For 15 crystals that contain calcium, transverse speed of sound, density and Poisson's ratio were calculated with PET-OMAD-S in UPET and are tabulated below.

| crystal | structure | transverse speed of sound (km/s) | density (g/cm³) | Poisson's ratio |
|---|---|---|---|---|
| CaAg3 | Cu3Au type | 1.02 | 7.69 | 0.4415 |
| CaMgTe2 | P3m1 | 1.17 | 3.49 | 0.4149 |
| CaMoSe4 | I4_1/a | 1.53 | 4.76 | 0.3649 |
| CaIr2 | cubic Laves | 2.21 | 13.45 | 0.3286 |
| CaZrIr4 | F-43m | 2.44 | 14.78 | 0.3264 |
| BaCaPd4P4 | I4/mmm | 2.57 | 6.86 | 0.3152 |
| CaPd5 | P6/mmm | 2.57 | 9.05 | 0.3067 |
| CaCu5 | P6/mmm | 2.55 | 6.84 | 0.3037 |
| CaZn3O4 | Pm-3m | 3.78 | 5.83 | 0.2798 |
| Ca3MgGe2 | Pn-3m | 2.60 | 2.85 | 0.2791 |
| CaGaSnH | P3m1 | 2.29 | 4.89 | 0.2628 |
| Ca3PbTe4 | Pm-3m | 2.06 | 5.46 | 0.2567 |
| SrCaBrN | P2/m | 2.82 | 4.19 | 0.2330 |
| CaMgS2 | P4/mmm | 4.08 | 2.66 | 0.2287 |
| Ca4SO3 | Pm-3m | 4.50 | 3.09 | 0.2072 |

Where the Poisson's ratio is higher, the transverse speed of sound is usually lower. This does not hold for BaCaPd4P4 and Ca3PbTe4. Although BaCaPd4P4 has the higher Poisson's ratio (0.3152 against 0.2567), its transverse speed of sound of 2.57 km/s is higher than the 2.06 km/s of Ca3PbTe4. The transverse speed of sound spans from 1.02 km/s for CaAg3 to 4.50 km/s for Ca4SO3.